This page gives calculated mean nearest-neighbour distance and Drude plasma energy for 7 crystals that contain palladium. The calculations were done in VASP 6.6.1 at the PBEsol level. Keep in mind that the mean atomic mass is worked out from the formula alone.

```
crystal                mean nearest-neighbour distance (Å)  mean atomic mass (u)  Drude plasma energy (eV)
Mn3PdN (Pm-3m)                                      2.0899                 57.05                     3.891
MnFeCoPd (P4mm)                                     2.4764                 69.03                     4.344
MnPdSb (half-Heusler)                               2.6500                 94.37                     5.097
CoNi2Pd (I-4m2)                                     2.5283                 70.68                     6.101
Co2NiPd (P4/mmm)                                    2.4775                 70.74                     6.538
Ni3Pd (Cu3Au type)                                  2.5353                 70.62                     6.999
NiPd3 (Cu3Au type)                                  2.6805                 94.49                     7.019
```

There is a rough trend that the mean nearest-neighbour distance is larger where the Drude plasma energy is higher. Co2NiPd and MnPdSb do not follow this. The Drude plasma energy of Co2NiPd is higher (6.538 eV versus 5.097 eV), but its mean nearest-neighbour distance of 2.4775 Å is smaller than the 2.6500 Å of MnPdSb.